**Band gaps for a set of crystals that contain germanium**

The table lists the band gaps of 7 crystals that contain germanium, calculated with PW91 in SIESTA 5.4.2. All structures were relaxed with r2SCAN before these calculations. The mean atomic mass is derived from the formula of each crystal and is not a calculated quantity.

| crystal | band gap (eV) | mean atomic mass (u) |
|---|---|---|
| WSiGe (Fdd2) | 0.0 | 94.85 |
| MoSiGe (Fdd2) | 0.0 | 65.55 |
| Si2GeSn (P3m1) | 0.0 | 61.88 |
| Si5Ge3 (Cm) | 0.3 | 44.79 |
| Si3Ge5 (Cm) | 0.4 | 55.93 |
| SiGe3O8 (Immm) | 2.2 | 31.16 |
| GeSnO4 (Pc) | 2.7 | 42.56 |

Across the table, the band gap generally falls as the mean atomic mass rises. The tendency does not hold for Si3Ge5 and Si5Ge3. The mean atomic mass of Si3Ge5 is higher, 55.93 u against 44.79 u, but its band gap, 0.4 eV, is larger than that of Si5Ge3, 0.3 eV.